**Calculated density and lattice parameter a for crystals of space group R-3m that contain sulfur**

Here are 13 crystals of space group R-3m that contain sulfur with their density and lattice parameter a, calculated with PBE+D3 using CP2K 2026.2. As for the mean atomic mass, that is taken from the formula rather than calculated.

```
crystal,mean atomic mass (u),density (g/cm³),a (Å)
Ag2SeS,82,7.13,3.7675
NaLuS2,66,5.11,3.8737
LiSbS2,48,3.94,3.8875
Sb2S3,68,4.62,3.9300
KLuS2,70,4.72,3.9358
Cd2SeS,84,6.43,3.9422
CsLuS2,93,5.60,3.9910
ZnPb3S4,102,7.15,4.0418
CdPbS2,96,6.82,4.0501
NaBiS2,74,5.11,4.0587
Bi2S3,103,6.55,4.0661
Bi2Se2S,122,7.18,4.1444
CsLaS2,84,4.26,4.3287
```

Where the mean atomic mass is higher, the density tends to be higher too. CsLaS2 and NaLuS2 go the other way. The mean atomic mass is 84 u for CsLaS2 and 66 u for NaLuS2, so higher for CsLaS2, but the density of CsLaS2 is lower, 4.26 g/cm³ against 5.11 g/cm³. CsLaS2 has the heavier atoms, yet it is less dense than NaLuS2. The reason is that its atoms take up more room, 32.71 Å³ per atom against 21.29 Å³, and density is mean atomic mass divided by volume per atom. Likewise, CsLuS2 has a higher mean atomic mass than Ag2SeS, 93 u against 82 u, but a lower density, 5.60 g/cm³ against 7.13 g/cm³. Although its atoms are heavier, CsLuS2 comes out less dense than Ag2SeS. Its volume per atom is 27.57 Å³, compared with 19.03 Å³ for Ag2SeS, and that larger volume outweighs the extra mass. Taking the 3 crystals that contain selenium, the mean density is 6.91 g/cm³, against 5.39 g/cm³ for the rest. The highest density belongs to Bi2Se2S (7.18 g/cm³), while LiSbS2 has the lowest (3.94 g/cm³).